## Results for crystals that contain rhodium: elastic constant C33, volume per atom and density

Each of the 17 crystals that contain rhodium in the table was calculated with MACE-MPA-0 in MACE, and the rows give the resulting elastic constant C33, volume per atom and density.

```
crystal       structure  C33 (GPa)  volume per atom (Å³)  density (g/cm³)
AlRhIr             P3m1     410.85                14.108             12.6
Ni2Pd2Rh3           R3m     368.67                13.720             11.0
NiRh2             P-3m1     434.51                13.290             11.0
Co2RhRu          P4/mmm     319.66                12.594             10.6
Co2RhRu            R-3m     384.55                12.754             10.5
TiCo3Rh3Mo        P-4m2     338.89                13.214              9.9
Co2NiRh            P3m1     381.41                11.993              9.7
Ga2Fe3Co3Rh2       P4mm     257.04                12.643              9.1
Al2CuRh3         P4/mmm     274.85                13.388              8.8
AlCo2Rh            R-3m     363.90                12.515              8.2
Ti2CuRh          P4/mmm     152.49                14.695              7.4
TiAlCuRh           P4mm     157.33                14.038              7.1
Al2CuRh2           P3m1     258.49                15.344              7.0
Li4ZnRh2Pb          R3m     131.28                15.153              6.9
Al2CuRh          P4/mmm     222.74                13.303              6.9
Al4CoRh          P4/mmm     307.82                15.746              4.7
Al4Rh              R-3m     163.34                15.475              4.5
```

No crystal here exceeds NiRh2 in elastic constant C33, which reaches 434.51 GPa, and none falls below Li4ZnRh2Pb, which comes to 131.28 GPa. The elastic constant C33 and the density move mostly in the same direction: a higher elastic constant C33 usually goes with a higher density.

Al4CoRh and Ti2CuRh go against this tendency: Al4CoRh has the higher elastic constant C33 (307.82 GPa against 152.49 GPa), yet its density is lower, 4.7 g/cm³ against 7.4 g/cm³. Averaged over the 3 crystals that contain nickel, the elastic constant C33 is 394.86 GPa, and over the remaining ones it is 267.37 GPa.